## Crystals with the zinc-blende structure: maximum zone-centre phonon frequency without LO shift and Young's modulus

The table that follows gathers 8 crystals with the zinc-blende structure together with their maximum zone-centre phonon frequency without LO shift and Young's modulus. The values are not measured but calculated, with r2SCAN as implemented in GPAW.

| crystal | max. phonon at Γ, no LO shift (cm⁻¹) | Young's modulus (GPa) |
|---|---|---|
| BAs | 702.35 | 312 |
| ZnO | 394.35 | 115 |
| InP | 296.17 | 89 |
| ZnS | 276.06 | 95 |
| ZnSe | 204.92 | 80 |
| ZnTe | 175.61 | 66 |
| CuCl | 163.06 | 25 |
| HgTe | 101.46 | 37 |

No crystal in the table exceeds BAs in Young's modulus (312 GPa), and none falls below CuCl (25 GPa). By and large, Young's modulus and maximum zone-centre phonon frequency without LO shift move in the same direction in this table. Consider ZnS and InP. The Young's modulus is 95 GPa for ZnS and 89 GPa for InP, so ZnS has the higher Young's modulus. Its maximum zone-centre phonon frequency without LO shift, however, is lower: 276.06 cm⁻¹, as against 296.17 cm⁻¹. Going down the group in the series ZnO 115 GPa, ZnS 95 GPa, ZnSe 80 GPa, ZnTe 66 GPa, I find that the Young's modulus decreases at every step.